**Crystals that contain strontium: calculated density, elastic constant C12 and transverse speed of sound**

We consider 13 crystals that contain strontium. Their density, elastic constant C12 and transverse speed of sound were calculated at the PET-MAD-S 1.6+D3(BJ) level with UPET and are listed in the table. The mean atomic mass is given for reference and follows from the formula, not from the calculations.

| crystal | structure | mean atomic mass (u) | density (g/cm³) | C12 (GPa) | transverse speed of sound (km/s) |
|---|---|---|---|---|---|
| SrTe | rock salt | 108 | 4.9 | 11.0 | 2.176 |
| SrSe | rock salt | 83 | 4.6 | 14.3 | 2.629 |
| SrLi2HfGe2 | P-62m | 71 | 5.9 | 27.1 | 2.773 |
| SrSiAs2 | I-42d | 66 | 4.4 | 50.0 | 2.191 |
| SrHfO3 | cubic perovskite | 63 | 7.5 | 68.7 | 3.788 |
| SrCa2SbN | P4/mmm | 61 | 4.2 | 32.0 | 3.394 |
| SrS | rock salt | 60 | 3.7 | 19.0 | 3.146 |
| SrO | rock salt | 52 | 5.1 | 46.1 | 3.477 |
| SrCa2AsN | P4/mmm | 51 | 3.8 | 27.6 | 3.614 |
| BaSrCa2N2Cl2 | R3m | 51 | 3.9 | 31.1 | 3.063 |
| SrZrO3 | cubic perovskite | 45 | 5.3 | 71.5 | 4.235 |
| SrTiO3 | cubic perovskite | 37 | 5.2 | 98.1 | 4.786 |
| SrV2O6 | Fm-3m | 32 | 4.6 | 100.4 | 5.409 |

Crystals with a higher transverse speed of sound tend to have a higher elastic constant C12 as well, although the trend is not strict. An example that departs from the trend is SrS. Its transverse speed of sound of 3.146 km/s lies above the 2.191 km/s of SrSiAs2, yet its elastic constant C12 is lower: 19.0 GPa against 50.0 GPa. SrCa2AsN and SrCa2SbN also depart from the trend. Although SrCa2AsN has the higher transverse speed of sound of the two, 3.614 km/s compared with 3.394 km/s, its elastic constant C12 is lower, 27.6 GPa against 32.0 GPa.